Data set: formation energy and band gap of crystals that contain caesium

We calculate the formation energy and band gap of 11 crystals that contain caesium with PBEsol, running VASP 6.6.1, and collect the results in this table. We derive the mean atomic mass from the chemical formula, not from the calculations.

| crystal | structure | formation energy (eV/atom) | band gap (eV) | mean atomic mass (u) |
|---|---|---|---|---|
| CsRbMg2F6 | P4/mmm | −3.26 | 7.020 | 38.10 |
| Cs2AgAuBr3Cl3 | Fmm2 | −1.10 | 0.435 | 91.67 |
| Cs2MnH5F | I4mm | −0.59 | 1.671 | 38.31 |
| Cs3Ca2Cl7 | I4/mmm | −2.29 | 5.206 | 60.59 |
| Cs2CdTe2O6 | R-3m | −1.38 | 3.582 | 66.31 |
| Cs3Rb | Fm-3m | −0.01 | 0.000 | 121.05 |
| CsI3 | Pnma | −1.07 | 1.804 | 128.40 |
| Cs2PbSe3 | Cmcm | −0.71 | 0.000 | 118.32 |
| Cs2SnF6 | Fm-3m | −2.78 | 5.682 | 55.39 |
| Cs2Pb2Br3Cl3 | P-4m2 | −1.47 | 1.605 | 102.63 |
| Cs4NiPdSb4 | C2/m | −0.43 | 0.496 | 118.38 |

As a rule, though not without exceptions, the band gap is smaller where the formation energy is higher. Cs2MnH5F breaks the pattern relative to Cs2AgAuBr3Cl3. Its formation energy is higher (−0.59 eV/atom against −1.10 eV/atom), while its band gap is larger (1.671 eV against 0.435 eV). For the 3 crystals that contain fluorine, the band gap averages 4.791 eV, compared with 1.641 eV for the rest.